Values of formation energy and density of states near the Fermi level for 9 crystals that contain magnesium. They were calculated in the unnamed plane-wave code with PBEsol.

| crystal | structure | formation energy (eV/atom) | DOS within 0.2 eV of the Fermi level (states/eV per atom) |
|---|---|---|---|
| Mg2GeSnSe6 | R3 | −0.58 | 0.103 |
| Li4MgHg2Ge | R3m | −0.34 | 0.247 |
| MgSn2P2 | R-3m | −0.26 | 0.271 |
| MgZr2P3Cl | P4/mmm | −1.07 | 0.317 |
| BaMgIn3 | I-4m2 | −0.40 | 0.326 |
| Mg3Cu3As4 | P-43m | −0.14 | 0.475 |
| MgNi2Ge | Heusler | −0.31 | 0.520 |
| Mg2CdWTe6 | I4/m | 0.06 | 0.690 |
| Mg2CdWTe6 | Fm-3m | 0.40 | 0.993 |

- Density of states near the Fermi level ranges from 0.103 states/eV per atom for Mg2GeSnSe6 to 0.993 states/eV per atom for Mg2CdWTe6 (Fm-3m).
- There is a tendency here. Crystals with a higher density of states near the Fermi level usually have a higher formation energy.
- Compare MgZr2P3Cl with Li4MgHg2Ge. MgZr2P3Cl has the higher density of states near the Fermi level (0.317 states/eV per atom against 0.247 states/eV per atom), but its formation energy is lower (−1.07 eV/atom against −0.34 eV/atom).
- A further case runs against the trend. BaMgIn3 has a higher density of states near the Fermi level than MgSn2P2 (0.326 states/eV per atom and 0.271 states/eV per atom). Even so, the formation energy of BaMgIn3 is lower than that of MgSn2P2 (−0.40 eV/atom and −0.26 eV/atom).